**Point defects in crystals that contain phosphorus: change in volume per atom and distance to the site's neighbours**

Calculated values of change in volume per atom and distance to the site's neighbours for 12 point defects in crystals that contain phosphorus follow. All runs used PET-MAD-S 1.6+D3(BJ) in UPET 0.3.1.

| crystal | crystal structure | defect | change in volume (%) | mean distance to neighbours (Å) |
|---|---|---|---|---|
| Ga2In2AsPN2 | Pm | Si-doped, cell of 24 atoms | 5.148 | 2.3394 |
| Al2PN | P3m1 | Pb-doped, cell of 36 atoms | 3.841 | 2.5495 |
| Au2P3 | C2/m | 16.7% As | 2.773 | 2.3575 |
| ZnGeP2 | I-42d | Sn-doped, cell of 32 atoms | 2.353 | 2.5407 |
| Ga7As3P4 | R3 | In-doped, cell of 28 atoms | 1.726 | 2.5432 |
| AlGaSbP | I2_12_12_1 | 12.5% Ge | 0.837 | 2.4190 |
| B6AsP5 | Cm | 10% Si | 0.686 | 2.0148 |
| In3CuP2Te2 | P-4m2 | Si-doped, cell of 32 atoms | 0.390 | 2.5343 |
| Al4AsP3 | P-4m2 | 12.5% Ge, +1.5% biaxial strain in the (001) plane | −0.087 | 2.4182 |
| In6As5P | C222 | Si-doped, cell of 24 atoms | −0.299 | 2.5541 |
| NbP | I4_1md | W-doped, cell of 36 atoms | −0.568 | 2.4896 |
| InBP2 | P-4m2 | Si-doped, cell of 32 atoms | −1.981 | 2.2719 |

The largest distance to the site's neighbours belongs to Si-doped In6As5P, the smallest to B6AsP5 with 10% Si. There is no evident relation between distance to the site's neighbours and change in volume per atom in these data. The change in volume per atom of Pb-doped Al2PN is 3.841 %, that of Si-doped In3CuP2Te2 0.390 %, although their distance to the site's neighbours is nearly the same (2.5495 Å against 2.5343 Å).